Crystals that contain cerium: longitudinal speed of sound, transverse speed of sound and formation energy

We calculated the longitudinal speed of sound, transverse speed of sound and formation energy of 7 crystals that contain cerium with PET-OMat-S. The calculations were run in UPET. The results are in the table.

| crystal | structure | longitudinal speed of sound (km/s) | transverse speed of sound (km/s) | formation energy (eV/atom) |
|---|---|---|---|---|
| CeFeRu | Imma | 3.8 | 1.448 | -0.21 |
| CePt | CsCl type | 2.9 | 0.959 | -0.96 |
| CeAl3NiPd | P6_3/mmc | 5.6 | 3.220 | -0.69 |
| Ce2Pt3Ru3B4 | P6/mmm | 5.1 | 2.632 | -0.52 |
| LaCeAl2Si2 | Imm2 | 5.5 | 3.265 | -0.62 |
| LaCe2Ir9 | R3m | 4.1 | 1.898 | -0.58 |
| LiCeBi | half-Heusler | 3.2 | 1.734 | -0.40 |

For these crystals, the formation energy does not follow the transverse speed of sound in any clear way. The highest formation energy belongs to CeFeRu, with -0.21 eV/atom. The lowest formation energy belongs to CePt, with -0.96 eV/atom.